For 12 point defects in crystals that contain molybdenum, the defect formation energy, outward shift of the neighbours and maximum shift of a host atom given here were calculated with rev-vdW-DF2, using VASP 6.6.1.

| crystal | crystal structure | defect | defect formation energy (eV) | mean outward shift of neighbours (Å) | max. shift of a host atom (Å) |
|---|---|---|---|---|---|
| Mo4Te3SeS4 | Cm | Te-on-Mo antisite (next to 4 S and 2 Te), cell of 24 atoms | 4.85 | 0.21 | 0.4 |
| Mo4Te6SeS | P3m1 | S-on-Mo antisite (site 4 of 4), cell of 36 atoms | 4.08 | 0.14 | 0.3 |
| WMoTe4 | P-6m2 | Mo-on-Te antisite (next to 3 W), cell of 24 atoms | 3.91 | -0.28 | 0.3 |
| WMoTe2Se2 | P3m1 | W-on-Se antisite (next to 3 Mo), cell of 24 atoms | 5.22 | -0.16 | 0.2 |
| WMoTe3S | P3m1 | S vacancy, +2.4% biaxial strain in the (0001) plane, cell of 23 atoms | 3.62 | 0.05 | 0.2 |
| MoAsI | P6_3mc | Mo-on-I antisite, cell of 24 atoms | 3.70 | -0.14 | 0.1 |
| WMo3Te6Se2 | Pmm2 | Se vacancy, cell of 23 atoms | 3.31 | -0.03 | 0.1 |
| TiMoSeS3 | P3m1 | Se-on-S antisite (site 1 of 6), cell of 36 atoms | 0.52 | 0.05 | 0.1 |
| WMo2Se2S4 | P3m1 | Se vacancy (next to 3 Mo), cell of 35 atoms | 2.68 | -0.06 | 0.1 |
| Mo2TeSeS2 | P3m1 | Se vacancy, cell of 23 atoms | 3.01 | -0.03 | 0.0 |
| WMo3Se8 | P-6m2 | Mo vacancy (site 1 of 2), cell of 35 atoms | 5.22 | -0.01 | 0.0 |
| W2Mo2Te3Se5 | P3m1 | Mo-on-W antisite (next to 6 Se), cell of 36 atoms | -0.43 | 0.00 | 0.0 |

The values of the maximum shift of a host atom and of the outward shift of the neighbours appear largely unrelated in the present selection.

These are neutral defects. Their energies are referenced to atoms exchanged with the pure elements.